# Crystals of three elements: mean nearest-neighbour distance, elastic constant C44, elastic constant C11 and elastic constant C12

The following table contains mean nearest-neighbour distance, elastic constant C44, elastic constant C11 and elastic constant C12 for 7 crystals of three elements. The values were calculated with UPET 0.3.1 at the PET-MAD-S 1.6 level.

| crystal | structure | mean nearest-neighbour distance (Å) | C44 (GPa) | C11 (GPa) | C12 (GPa) |
|---|---|---|---|---|---|
| K5Ba2Sb3 | I4/mmm | 3.619 | 8.70 | 29.71 | 9.39 |
| In4As3P | P-43m | 2.599 | 34.63 | 78.69 | 47.06 |
| Ge4SnPb3 | P3m1 | 2.690 | 17.06 | 80.18 | 34.88 |
| Mg3GaAs | Pm-3m | 2.701 | 7.33 | 87.33 | 12.69 |
| InAuS2 | P3m1 | 2.458 | 3.08 | 92.73 | 71.24 |
| Al3SbAs2 | P3m1 | 2.496 | 31.49 | 110.57 | 37.61 |
| MgReN2 | P6_3/mmc | 2.121 | 174.55 | 456.00 | 248.54 |

The mean nearest-neighbour distance ranges from 2.121 Å for MgReN2 to 3.619 Å for K5Ba2Sb3. Where the mean nearest-neighbour distance is larger, the elastic constant C12 is, as a rule, lower. Against this trend, the elastic constant C12 of In4As3P (47.06 GPa) is higher than that of Al3SbAs2 (37.61 GPa), even though the mean nearest-neighbour distance of In4As3P (2.599 Å) is larger than that of Al3SbAs2 (2.496 Å).